## Computed minimum direct gap and energy above the bulk of sheets that contain tellurium

This table gives the minimum direct gap and energy above the bulk of 10 sheets that contain tellurium. Every value was computed with PBE+D3(BJ) using GPAW 26.7.0.

```
crystal	form	minimum direct gap (eV)	energy above the bulk (J/m²)
Mo3Te2S4	2 layers	0.6	0.68
Sb2As2Te5Se	single layer	0.7	0.48
InSb3Te3Se3	2 layers	0.4	0.44
BiSb3Te4Se2	3 layers	0.3	0.43
Al2GaInTeSe3	4 layers	1.0	0.30
W2MoTeS5	2 layers	1.2	0.58
BiAsTeSe2	3 layers	0.4	0.44
Bi3SbTe5Se	single layer	1.1	0.44
ZrHfTeO3	2 layers	1.3	0.39
In4TeSeS2	2 layers	1.1	0.29
```

- At 1.3 eV, the minimum direct gap of ZrHfTeO3 is the largest listed. BiSb3Te4Se2 sits at the other end with 0.3 eV.
- Comparing energy above the bulk with minimum direct gap across the entries reveals no clear pattern.
- Averaged over the 7 crystals that contain selenium, the minimum direct gap is 0.7 eV. For the rest, it is 1.0 eV.